Using VASP 6.6.1 and PBE, we determined the work function, surface energy and density of states near the Fermi level of 19 films with (110) faces. The table summarizes these results.

```
crystal          crystal structure    film  work function (eV)  surface energy (J/m²)  DOS within 0.2 eV of the Fermi level (states/eV per atom)
LiTiO2(110)                 P4/mmm   6.3 Å               2.325                   0.75                                                       0.27
Zr2HfTi2N5(110)             I4/mmm   6.7 Å               2.454                   1.27                                                       0.40
Zr5CN4(110)                 I4/mmm   6.9 Å               2.527                   1.38                                                       0.27
Nb4V2C3(110)                  C2/m   6.0 Å               3.235                   3.02                                                       0.93
HfTiSi2(110)                P2_1/m  12.0 Å               3.355                   2.08                                                       0.65
HfTaSi(110)                   Fmmm   6.7 Å               3.671                   2.44                                                       1.00
ScVSi4(110)                   F222   8.4 Å               3.764                   1.77                                                       0.73
InSn(110)                   P4/mmm   9.4 Å               4.060                   0.41                                                       0.60
Ag(110)                        fcc  17.6 Å               4.183                   0.84                                                       0.28
Ti2ZnPd(110)                  P4mm   6.8 Å               4.364                   1.65                                                       1.10
Zn2NiCu(110)                P4/mmm   5.8 Å               4.438                   1.33                                                       0.51
Co3NiB2(110)                  Fmm2   3.6 Å               4.552                   2.35                                                       1.15
Al2NiCu(110)                P4/mmm  10.4 Å               4.660                   1.27                                                       0.36
Ta2AlCu(110)                  Pmmm   4.6 Å               4.673                   1.96                                                       1.24
Al2CuIr(110)                  Cmme   8.7 Å               4.713                   1.58                                                       0.39
Zn2CoAu(110)                P4/mmm   6.6 Å               4.750                   1.07                                                       0.94
AlPt(110)                   P4/mmm   9.1 Å               4.789                   0.83                                                       0.32
Al3CoNiPt(110)                P4mm   6.1 Å               4.819                   1.63                                                       0.61
Au(110)                        bcc   9.3 Å               5.214                   0.79                                                       0.33
```

In general, a higher density of states near the Fermi level went together with a higher surface energy, although not in every case. The comparison of InSn(110) with Zr5CN4(110) ran counter to this: a density of states near the Fermi level of 0.60 states/eV per atom against 0.27 states/eV per atom came with a surface energy of 0.41 J/m² against 1.38 J/m², so the surface energy of InSn(110) was lower. The trend was likewise not followed by Zn2CoAu(110) relative to Al2CuIr(110). The density of states near the Fermi level was 0.94 states/eV per atom for Zn2CoAu(110) and 0.39 states/eV per atom for Al2CuIr(110), while the surface energy was 1.07 J/m² for Zn2CoAu(110) and 1.58 J/m² for Al2CuIr(110), so a higher density of states near the Fermi level was paired with a surface energy that was lower. The surface energy of InSn(110) (0.41 J/m²) and that of Al3CoNiPt(110) (1.63 J/m²) differed clearly, although their density of states near the Fermi level was nearly the same, at 0.60 states/eV per atom and 0.61 states/eV per atom. Averaged over the 3 crystals that contain cobalt, the density of states near the Fermi level was 0.90 states/eV per atom. The remaining crystals averaged 0.59 states/eV per atom.